Calculated mean nearest-neighbour distance, bulk modulus, formation energy and shear modulus of crystals that contain aluminium

The table lists mean nearest-neighbour distance, bulk modulus, formation energy and shear modulus for 7 crystals that contain aluminium. All values were calculated with PBE in the unnamed plane-wave code.

| crystal | structure | mean nearest-neighbour distance (Å) | bulk modulus (GPa) | formation energy (eV/atom) | shear modulus (GPa) |
|---|---|---|---|---|---|
| InAlSb2 | R3m | 2.737 | 42.05 | −0.1311 | 24 |
| Y2AlIn5 | I4/mmm | 3.240 | 55.80 | −0.4002 | 26 |
| Ba2TaAlO6 | Fm-3m | 2.165 | 160.34 | −2.9944 | 93 |
| Sr2NbAlO6 | P4/mmm | 2.101 | 163.23 | −2.9381 | 106 |
| Al2SnPbO6 | P4/mmm | 2.021 | 164.36 | −1.8070 | 25 |
| ScAlIn2N4 | P2/c | 2.175 | 186.01 | −0.4954 | 108 |
| Sc8Al2GaInN12 | P-1 | 2.185 | 200.44 | −1.3676 | 126 |

InAlSb2 has the highest formation energy in the table, −0.1311 eV/atom. The lowest formation energy belongs to Ba2TaAlO6, with −2.9944 eV/atom. Sorted by mean nearest-neighbour distance, the crystals show a mostly rising formation energy. A crystal with a larger mean nearest-neighbour distance usually has a higher formation energy.

Ba2TaAlO6 does not follow this. Its mean nearest-neighbour distance is larger than that of Al2SnPbO6, 2.165 Å against 2.021 Å. Yet its formation energy is lower: −2.9944 eV/atom against −1.8070 eV/atom. 4 crystals contain indium. Their mean formation energy is −0.5986 eV/atom. For the others it is −2.5798 eV/atom. For Ba2TaAlO6 and ScAlIn2N4, the mean nearest-neighbour distance is close: 2.165 Å and 2.175 Å. The formation energy, however, is −2.9944 eV/atom for Ba2TaAlO6 and −0.4954 eV/atom for ScAlIn2N4. Limitation: the calculations do not establish that each crystal can be made. Some are purely hypothetical.